Mean nearest-neighbour distance and density of crystals of space group Imma that contain oxygen

Calculations with PET-OMat-S in UPET 0.3.1 give the mean nearest-neighbour distance and density of the 17 crystals of space group Imma that contain oxygen listed in the table below. The mean atomic mass needs no calculation of this kind, since the formula determines it.

```
crystal    mean nearest-neighbour distance (Å)  density (g/cm³)  mean atomic mass (u)
SiO2                                     1.617              1.8                 20.03
MgV2O4                                   1.983              4.0                 27.17
LiNbFeO4                                 2.033              4.3                 31.38
LiNiO2                                   1.974              4.8                 24.41
SrTiO3                                   2.105              5.0                 36.70
LiMnRhO4                                 1.974              5.1                 32.68
MgGaInO4                                 2.047              5.4                 38.98
ZnFeNiO4                                 1.988              5.4                 34.84
ZnAlInO4                                 1.992              5.6                 38.74
CsNbWO6                                  2.097              5.7                 56.18
Co2SnO4                                  2.046              5.9                 42.94
InGaZnO4                                 2.051              6.2                 44.85
BaHfTi2O7                                2.037              6.2                 47.60
SrRuO3                                   2.101              6.3                 47.34
MgMnPtO4                                 2.005              6.7                 48.33
LaCoO3                                   2.048              7.1                 49.17
BaPbO3                                   2.309              7.9                 78.51
```

The highest density in the table belongs to BaPbO3 (7.9 g/cm³), the lowest to SiO2 (1.8 g/cm³). On the whole, the density is higher where the mean atomic mass is higher. This is a tendency, not a strict law.

One departure from the rule is found in CsNbWO6, whose mean atomic mass of 56.18 u is higher than the 47.34 u of SrRuO3, while its density of 5.7 g/cm³ is lower than the 6.3 g/cm³ of SrRuO3. The atoms of CsNbWO6 are heavier than those of SrRuO3, yet CsNbWO6 is less dense. The explanation is that each atom takes up more room, 16.4 Å³ against 12.4 Å³, and since density is mean atomic mass over volume per atom, the volume wins.